# Calculated electron affinity, minimum direct gap and ionisation energy of sheets that contain selenium

Below you will find 10 sheets that contain selenium. Their electron affinity, minimum direct gap and ionisation energy were computed with LDA in VASP. Structure relaxation was done beforehand, using PBE+D3(BJ).

```
crystal                       form  electron affinity (eV)  minimum direct gap (eV)  ionisation energy (eV)
MoTeSe                single layer                    3.92                      1.3                     5.2
GaInSeS                   4 layers                    5.11                      0.7                     5.8
SnSe2                     5 layers                    5.63                      0.7                     6.0
Bi4TeSe5              single layer                    5.26                      1.1                     6.1
PtSnSe2S2                 2 layers                    5.23                      0.9                     5.9
Bi2TeSe2      parallel, Se over Bi                    5.04                      0.8                     5.8
MoSe2                 single layer                    4.00                      1.6                     5.6
ZrHfSe4                   2 layers                    5.46                      0.2                     5.7
GaSe       turned 180°, Se over Se                    4.34                      1.5                     5.8
WTeSe                 single layer                    3.69                      1.4                     5.1
```

Crystals with a higher ionisation energy tend to have a larger electron affinity as well, though not in every case. Compare GaInSeS with ZrHfSe4: GaInSeS has a higher ionisation energy (5.8 eV versus 5.7 eV), and still its electron affinity of 5.11 eV is smaller than the 5.46 eV of ZrHfSe4. The ionisation energy ranges from 5.1 eV for WTeSe up to 6.1 eV for Bi4TeSe5.